## Crystals of space group P-6m2: density, formation energy and mean nearest-neighbour distance

The table lists the density, formation energy and mean nearest-neighbour distance of 16 crystals of space group P-6m2. The values were calculated with PBE in VASP.

```
crystal     density (g/cm³)  formation energy (eV/atom)  mean nearest-neighbour distance (Å)
Ta3Mn3Sn2              11.6                      0.1247                               2.7227
LiY6Sc                  4.0                      0.0950                               3.4356
NbAg2AuO4               7.8                     -0.8369                               2.0988
MgGa2SiO6               4.6                     -1.9835                               1.8373
In3Pd8Bi               11.0                     -0.4020                               2.7184
CaY6Ag                  4.6                      0.1115                               3.4773
Ni7Si4                  6.8                     -0.4709                               2.3161
Ga2CO                   5.8                     -0.3548                               2.0371
LiCuAu2Se2              9.9                     -0.1158                               2.7141
Ti3CrN4                 5.5                     -1.1491                               2.1045
In2NiCu2Pd              9.2                     -0.0988                               2.6021
Ta2CO                  14.2                     -1.1222                               2.2511
Li2NbZnO4               4.3                     -2.0426                               1.9588
GaIr2Sn                12.9                     -0.1853                               2.6215
TaV2N3                  9.5                     -1.1183                               2.1135
Ti4ZnSnC2               5.7                     -0.6728                               2.3266
```

No clear link between the mean nearest-neighbour distance and the density appears in these data. Averaged over the 3 crystals that contain tantalum, the density is 11.8 g/cm³. Averaged over the others, it is 7.1 g/cm³. Ta2CO has the highest density in the table (14.2 g/cm³). The lowest belongs to LiY6Sc (4.0 g/cm³).